### Calculated density of states near the Fermi level and mean nearest-neighbour distance across crystals that contain tantalum

Using r2SCAN in VASP, we calculated the density of states near the Fermi level and mean nearest-neighbour distance of 10 crystals that contain tantalum, and the results are listed below.

```
crystal     structure  DOS within 0.2 eV of the Fermi level (states/eV per atom)  mean nearest-neighbour distance (Å)
Ta3NbCN3           Cm                                                      0.270                                 2.01
TaMo3N4          P2/m                                                      0.466                                 2.18
LaMg2TaO6      P4/mmm                                                      0.164                                 2.20
TiTaNbC3         P3m1                                                      0.313                                 2.21
Ta2Se3         P2_1/m                                                      0.397                                 2.58
Ta3Ga           Pm-3n                                                      1.322                                 2.66
TaInSe2         P-6m2                                                      0.406                                 2.69
TaNbMo3           R3m                                                      0.475                                 2.74
TaNb6          I4/mmm                                                      1.469                                 2.86
Ta3Cu      Cu3Au type                                                      1.072                                 2.86
```

In most cases, the crystals with a higher density of states near the Fermi level also show a larger mean nearest-neighbour distance. Exceptions exist. Take TaMo3N4: its density of states near the Fermi level, 0.466 states/eV per atom, is higher than that of TiTaNbC3, 0.313 states/eV per atom. Yet its mean nearest-neighbour distance, 2.18 Å, is smaller than that of TiTaNbC3, 2.21 Å. Ta3Ga also breaks the pattern relative to TaNbMo3. With 1.322 states/eV per atom, its density of states near the Fermi level is higher than the 0.475 states/eV per atom of TaNbMo3, while its mean nearest-neighbour distance is smaller, at 2.66 Å compared with 2.74 Å.